For this table we took 7 crystals that contain sulfur and ran PBE calculations in FLEUR to get their effective hole mass, band gap and effective electron mass. Before any of this, the crystal structures had been relaxed with LDA. The mean atomic mass column came from the formulas, not from the calculations.

| crystal | hole mass (mₑ) | mean atomic mass (u) | band gap (eV) | electron mass (mₑ) |
|---|---|---|---|---|
| FeRuS4 (P2/m) | 0.839 | 47.53 | 0.7 | 0.59 |
| SrCaS2 (R-3m) | 0.494 | 47.95 | 2.3 | 0.40 |
| Zr2SN2 (P6_3/mmc) | 0.474 | 48.50 | 0.6 | 0.42 |
| NbIrS (Pmn2_1) | 0.435 | 105.73 | 0.4 | 0.62 |
| CdZnS2 (P-4m2) | 0.341 | 60.48 | 1.6 | 0.16 |
| MgHgS2 (R3m) | 0.303 | 72.25 | 0.9 | 0.12 |
| Ga2CS (R3m) | 0.300 | 45.88 | 0.8 | 0.32 |

Looking down the effective electron mass column, NbIrS came out on top with 0.62 mₑ, while MgHgS2 was at the other end with 0.12 mₑ. On the whole, effective electron mass and band gap pulled in opposite directions here. Where the effective electron mass was larger, the band gap was mostly smaller. An exception we marked was SrCaS2. Its effective electron mass of 0.40 mₑ was larger than the 0.12 mₑ of MgHgS2, but its band gap of 2.3 eV came out larger than the 0.9 eV of MgHgS2.